Listed here are 10 films that contain niobium together with their surface energy and work function, each obtained from a PBE calculation in VASP.

```
crystal         crystal structure    film  surface energy (J/m²)  work function (eV)
NbWO4(010)                   Cmmm  14.2 Å                   1.01                 4.9
NbRu3(111)             Cu3Au type   6.7 Å                   2.33                 4.7
NbMo(010)                    Cmmm  11.5 Å                   2.45                 4.5
TaNbTc2(110)              Heusler   4.5 Å                   2.64                 4.4
NbGa3(100)                 I4/mmm   7.7 Å                   1.49                 4.4
HfNbAlC(10-10)              P-3m1   5.5 Å                   2.40                 4.2
TiNbAl6(010)                 C2/m   3.8 Å                   1.87                 4.2
NbW(001)                   P2_1/m  10.6 Å                   2.75                 3.7
Hf5NbC6(010)                 C2/m   4.9 Å                   3.60                 3.5
Nb2C(11-20)             CdI2 type  12.5 Å                   2.96                 3.4
```

Hf5NbC6(010) shows the highest surface energy in the table (3.60 J/m²), while the lowest belongs to NbWO4(010) (1.01 J/m²). Where the surface energy is higher, the work function is mostly smaller. Not every pair follows the pattern. For NbMo(010) and TiNbAl6(010), the surface energies are 2.45 J/m² and 1.87 J/m², so NbMo(010) has the higher surface energy, yet the work functions are 4.5 eV and 4.2 eV, and the work function of NbMo(010) is the larger one.